Computed shortest interatomic distances of selected crystals that contain platinum

The shortest interatomic distances given here for 9 crystals that contain platinum are calculated values (PBEsol, the unnamed code). Unlike the other columns, the mean atomic mass was derived from the formula.

| crystal | structure | mean atomic mass (u) | shortest distance (Å) |
|---|---|---|---|
| SnPt3 | Cu3Au type | 175.99 | 2.83 |
| ScPt | CsCl type | 120.02 | 2.82 |
| In2Pt | Fm-3m | 141.57 | 2.76 |
| BiPt | NiAs type | 202.03 | 2.75 |
| SnPt | NiAs type | 156.90 | 2.72 |
| Ga2Pt | Fm-3m | 111.51 | 2.56 |
| Ga2Pt | cubic Laves | 111.51 | 2.54 |
| PtSe2 | 2H-MoS2 type | 117.67 | 2.54 |
| Mn3Pt | P6_3/mmc | 89.97 | 2.34 |

A higher mean atomic mass is mostly accompanied by a larger shortest interatomic distance in this table. Compared with ScPt, BiPt has a higher mean atomic mass (202.03 u against 120.02 u) and nevertheless a smaller shortest interatomic distance (2.75 Å against 2.82 Å). With 2.83 Å, the shortest interatomic distance of SnPt3 is the largest in the set. With 2.34 Å, that of Mn3Pt is the smallest.